Here we collect calculated outward shift of the neighbours and maximum gap near the Fermi level for 13 point defects in crystals that contain sulfur. The calculations used PBE+D3(BJ) and were run in GPAW 26.7.0.

| crystal | crystal structure | defect | mean outward shift of neighbours (Å) | max. gap near the Fermi level (eV) |
|---|---|---|---|---|
| CrWSe2S2 | P3m1 | W-on-Cr antisite, cell of 24 atoms | 0.075 | 0.26 |
| WSeS | P-3m1 | S vacancy (site 2 of 2), cell of 35 atoms | -0.025 | 0.28 |
| ZrHfTi2S8 | P3m1 | Ti vacancy (site 2 of 2), cell of 35 atoms | -0.194 | 0.33 |
| Bi4Te3S3 | Cm | Te vacancy (next to 6 Bi), cell of 29 atoms | -0.200 | 0.37 |
| Ga8Se7S | P3m1 | Se vacancy (site 4 of 7), cell of 47 atoms | -0.379 | 0.38 |
| Ga3Se2S | Cm | S vacancy (site 1 of 2), cell of 35 atoms | -0.238 | 0.38 |
| GaInSeS | R3m | S vacancy, cell of 27 atoms | -0.208 | 0.50 |
| GaS | P6_3/mmc | S vacancy, +1% biaxial strain in the (0001) plane, cell of 31 atoms | -0.182 | 0.50 |
| Ga2In2Se3S | P3m1 | S-on-Se antisite (site 1 of 3), −0.5% biaxial strain in the (0001) plane, cell of 32 atoms | -0.019 | 0.58 |
| In2SeS | P-6m2 | S-on-In antisite (next to 1 In and 3 S), +0.8% biaxial strain in the (0001) plane, cell of 32 atoms | 0.029 | 0.59 |
| Al2SeS | P-6m2 | S vacancy, cell of 31 atoms | -0.178 | 0.75 |
| ZnPS3 | C2/m | Zn-on-P antisite, cell of 30 atoms | 0.283 | 0.87 |
| Ga2SeS | P-6m2 | S-on-Se antisite, cell of 72 atoms | -0.036 | 1.00 |

We see no clear trend connecting the maximum gap near the Fermi level to the outward shift of the neighbours here. The S-on-Se antisite in Ga2SeS has the largest maximum gap near the Fermi level in the table (1.00 eV), and the W-on-Cr antisite in CrWSe2S2 the smallest (0.26 eV).